Calculated band gap, mean nearest-neighbour distance and formation energy of crystals of space group Cm

The table lists band gap, mean nearest-neighbour distance and formation energy for 9 crystals of space group Cm, calculated with r2SCAN in VASP.

```
crystal        band gap (eV)  mean nearest-neighbour distance (Å)  formation energy (eV/atom)
CuAu2Sn3                0.00                               2.6978                     -0.0854
Ge3Sb2Te3SeS2           0.52                               2.5923                     -0.0874
TaNbW2As8               0.00                               2.5790                     -0.3243
Si5Sn7                  0.00                               2.5429                      0.1417
Pt3IrSi4                0.00                               2.4086                     -0.7419
Cu2HgGeTeS3             0.20                               2.3528                     -0.2976
Al3In2As4N              0.27                               2.2885                     -0.4825
Hf3Nb4C3N4              0.00                               2.2094                     -1.2959
Lu2TiNbO7               0.36                               1.9458                     -3.4254
```

A higher formation energy mostly goes with a larger mean nearest-neighbour distance. One case against the tendency is Si5Sn7 versus Ge3Sb2Te3SeS2: formation energy 0.1417 eV/atom against -0.0874 eV/atom, but mean nearest-neighbour distance 2.5429 Å against 2.5923 Å, so the mean nearest-neighbour distance of Si5Sn7 is smaller. The 3 crystals that contain niobium have a mean formation energy of -1.6819 eV/atom, the others one of -0.2589 eV/atom. The highest formation energy belongs to Si5Sn7 (0.1417 eV/atom), the lowest to Lu2TiNbO7 (-3.4254 eV/atom). Whether every one of these crystals can be made is not shown by such calculations. Some exist only on paper.